Minimum direct gap, maximum zone-centre phonon frequency without LO shift and minimum optical phonon frequency across a set of crystals of space group R-3m

The table below lists the minimum direct gap, maximum zone-centre phonon frequency without LO shift and minimum optical phonon frequency of 14 crystals of space group R-3m. All values were calculated with PBEsol in the unnamed code.

```
crystal,minimum direct gap (eV),"max. phonon at Γ, no LO shift (cm⁻¹)",min. optical phonon at Γ (cm⁻¹)
LuTlSe2,1.6,165.40,43
Cs3K2AgSb2,1.5,182.57,34
K5CuSb2,1.0,244.79,37
NaBiS2,1.5,252.42,92
KLuS2,3.0,280.71,100
Cs4HfGeCl12,2.6,321.76,25
AgGaS2,1.3,403.03,55
GaInN2,0.6,563.22,128
InAgO2,1.0,600.54,84
YAuO2,2.5,657.32,95
Mg3ZnSn2O8,1.3,694.64,141
Mg3ZnSi2O8,3.7,808.46,137
Zr3Ge3N8,1.5,825.44,92
Ca3MgC4N8,3.7,2075.96,104
```

The maximum zone-centre phonon frequency without LO shift and the minimum optical phonon frequency seem to follow each other: in most cases, a crystal with a higher maximum zone-centre phonon frequency without LO shift also has a higher minimum optical phonon frequency. Zr3Ge3N8 and GaInN2 go against this tendency. Zr3Ge3N8 has the higher maximum zone-centre phonon frequency without LO shift of the two (825.44 cm⁻¹ against 563.22 cm⁻¹), but its minimum optical phonon frequency (92 cm⁻¹) is lower than that of GaInN2 (128 cm⁻¹). InAgO2 and KLuS2 also go against the tendency. Although InAgO2 has a higher maximum zone-centre phonon frequency without LO shift than KLuS2, at 600.54 cm⁻¹ versus 280.71 cm⁻¹, the minimum optical phonon frequency of InAgO2 is lower, with 84 cm⁻¹ against 100 cm⁻¹ for KLuS2. Mg3ZnSn2O8 has the highest minimum optical phonon frequency in the table (141 cm⁻¹), while the lowest minimum optical phonon frequency belongs to Cs4HfGeCl12 (25 cm⁻¹).